Calculated mean nearest-neighbour distance and density for crystals that contain nickel

We used VASP with PBEsol to calculate the mean nearest-neighbour distance and density of 13 crystals that contain nickel. The table shows what came out. Only the mean atomic mass is not a calculated result here. It follows from the formula alone.

| crystal | structure | mean atomic mass (u) | mean nearest-neighbour distance (Å) | density (g/cm³) |
|---|---|---|---|---|
| Fe2NiW2 | Cmmm | 107.61 | 2.53 | 14.5 |
| Hf2Ni3S2 | R-3m | 85.31 | 2.34 | 10.0 |
| GaInNi4Sn2 | Pmmm | 82.09 | 2.58 | 9.4 |
| MgZrNi2Sb2 | R3m | 79.41 | 2.59 | 7.2 |
| Fe2CoNi8Pt | Amm2 | 69.60 | 2.44 | 10.5 |
| Ni2PtRuSi4 | Pm | 65.73 | 2.32 | 8.5 |
| Zn4Ni3 | C2/m | 62.51 | 2.36 | 7.7 |
| Al2Ni7Ge2 | P-6m2 | 55.46 | 2.35 | 7.7 |
| Ni2PdRuSi4 | Pm | 54.65 | 2.33 | 7.0 |
| Ni3Si | Fm-3m | 51.04 | 2.39 | 8.1 |
| Ti3Ni | P6_3/mmc | 50.57 | 2.63 | 5.7 |
| CoNi2Ru2Si10 | R3m | 43.95 | 2.33 | 5.4 |
| AlNiF5 | Immm | 25.81 | 1.81 | 3.8 |

Crystals with a higher mean atomic mass mostly also have a higher density. One case that goes against this is MgZrNi2Sb2 compared with Ni3Si. With a mean atomic mass of 79.41 u against 51.04 u, MgZrNi2Sb2 has the higher mean atomic mass, but its density of 7.2 g/cm³ is lower than the 8.1 g/cm³ of Ni3Si. The lower density of MgZrNi2Sb2 comes from the extra space its atoms need. Its volume per atom is 18.4 Å³, while that of Ni3Si is 10.5 Å³. This outweighs the heavier atoms of MgZrNi2Sb2.